This table gives mean nearest-neighbour distance and surface energy for 8 films with (11-20) faces that contain silver. The values are not measured. They were calculated with PET-MAD-S 1.6, using UPET.

| crystal | crystal structure | film | mean nearest-neighbour distance (Å) | surface energy (J/m²) |
|---|---|---|---|---|
| Al3Ag(11-20) | P-6m2 | 7.2 Å | 2.7167 | 1.026 |
| AlAgTe2(11-20) | P3m1 | 6.6 Å | 2.6062 | 0.168 |
| AgBr(11-20) | wurtzite | 8.7 Å | 2.6269 | 0.104 |
| ThAg2(11-20) | P6/mmm | 4.8 Å | 3.1426 | 1.212 |
| Y4InAgHg2(11-20) | R-3m | 7.8 Å | 3.1293 | 1.047 |
| CdAg(11-20) | WC type | 7.5 Å | 2.8501 | 0.857 |
| AgInTe2(11-20) | R3m | 7.0 Å | 2.7404 | 0.242 |
| AlCuAg(11-20) | R3m | 4.3 Å | 2.5080 | 1.337 |

The mean nearest-neighbour distance does not follow the surface energy in any clear way for these crystals.